**Crystals of space group P3m1, calculated transverse speed of sound and Young's modulus**

Listed are 17 crystals of space group P3m1 with their transverse speed of sound and Young's modulus, as calculated with PET-OMat-S in UPET.

| crystal | transverse speed of sound (km/s) | Young's modulus (GPa) |
|---|---|---|
| ZrHfVN3 | 3.79 | 332.15 |
| AlGa2SbP2 | 2.96 | 92.04 |
| Co2NCl | 2.33 | 78.71 |
| MgSnPbS3 | 2.32 | 73.77 |
| CaMg2AsP | 3.64 | 91.07 |
| In4Au3Sn2 | 1.29 | 41.87 |
| Zn2SeS | 2.53 | 76.20 |
| ZnCdTe2 | 1.74 | 43.23 |
| Na12Zn2SeS7 | 2.37 | 35.05 |
| VMoC2 | 5.06 | 463.69 |
| TaNbMo | 2.08 | 141.52 |
| Zn4TeSeS2 | 2.35 | 67.27 |
| TaWSi2C4 | 3.19 | 217.38 |
| TaVN2 | 1.96 | 97.96 |
| Ge7C | 2.90 | 106.99 |
| Al5InP6 | 3.93 | 108.25 |
| AlInB4N6 | 6.22 | 425.34 |

Of the crystals listed, VMoC2 has the highest Young's modulus (463.69 GPa) and Na12Zn2SeS7 the lowest Young's modulus (35.05 GPa). Crystals with a higher Young's modulus mostly have a higher transverse speed of sound. Against this tendency, TaNbMo has a higher Young's modulus than CaMg2AsP (141.52 GPa against 91.07 GPa) and still a lower transverse speed of sound (2.08 km/s against 3.64 km/s). The mean Young's modulus is 297.93 GPa for the 3 crystals that contain vanadium and 114.19 GPa for the remainder.